## Crystals that contain bismuth: density, volume per atom, maximum atomic spin moment and formation energy

In this table, 9 crystals that contain bismuth appear with their density, volume per atom, maximum atomic spin moment and formation energy. None of the numbers were measured. All were calculated with PBEsol in Quantum ESPRESSO 7.5.

| crystal | structure | density (g/cm³) | volume per atom (Å³) | max. spin moment of an atom (μB) | formation energy (eV/atom) |
|---|---|---|---|---|---|
| SrFe2Bi2 | I4/mmm | 8.79 | 23.3 | 2.6 | 0.0123 |
| MnPtBi | P4_2/mmc | 11.78 | 21.6 | 4.1 | 0.0682 |
| La2FeBiO6 | R-3 | 7.42 | 14.3 | 3.7 | -2.2980 |
| Sr2FeBiO6 | Fm-3m | 6.66 | 13.4 | 2.4 | -1.9096 |
| ScFeBiSbO6 | R3 | 6.74 | 13.0 | 3.7 | -1.8161 |
| AlRuBi2O6 | R-3 | 9.30 | 11.5 | 0.6 | -1.5404 |
| ScTiAlBiO6 | R3 | 6.25 | 11.3 | 0.1 | -2.6101 |
| Mg2VBiN4 | I-4m2 | 6.79 | 11.1 | 0.9 | -0.3225 |
| LiCr4BiO8 | I-4m2 | 5.91 | 11.1 | 2.3 | -1.8623 |

The largest maximum atomic spin moment in the table belongs to MnPtBi, at 4.1 μB, and the smallest to ScTiAlBiO6, at 0.1 μB. On the whole, volume per atom follows maximum atomic spin moment: where the maximum atomic spin moment is larger, the volume per atom tends to be larger.

Against this tendency, LiCr4BiO8 has a larger maximum atomic spin moment than AlRuBi2O6 (2.3 μB against 0.6 μB) but a smaller volume per atom (11.1 Å³ against 11.5 Å³). The 4 crystals that contain iron have a mean maximum atomic spin moment of 3.1 μB. For the others, the mean is 1.6 μB.